### Young's modulus, transverse speed of sound, volume per atom and longitudinal speed of sound of crystals of three elements

The table lists the Young's modulus, transverse speed of sound, volume per atom and longitudinal speed of sound of 8 crystals of three elements, as calculated with AM05 in SIESTA.

```
crystal     structure  Young's modulus (GPa)  transverse speed of sound (km/s)  volume per atom (Å³)  longitudinal speed of sound (km/s)
Cs4IBr3         Im-3m                     20                             1.363                 42.32                                2.35
NaMgBi         P4/nmm                     33                             1.635                 28.98                                2.91
Pb2SeS         P4/mmm                     76                             1.970                 27.81                                3.46
GaAlAs2           R3m                    105                             3.081                 23.29                                5.33
CaSnO3            R-3                    145                             3.326                 13.68                                6.26
VMoH               Cm                    247                             3.420                 10.27                                6.75
MgGeN2            R3m                    165                             3.905                 12.27                                7.09
LiAlSi   half-Heusler                    131                             5.321                 17.29                                8.43
```

The ordering by volume per atom is the exact reverse of the ordering by Young's modulus. Of all entries, the volume per atom is largest for Cs4IBr3 (42.32 Å³) and smallest for VMoH (10.27 Å³).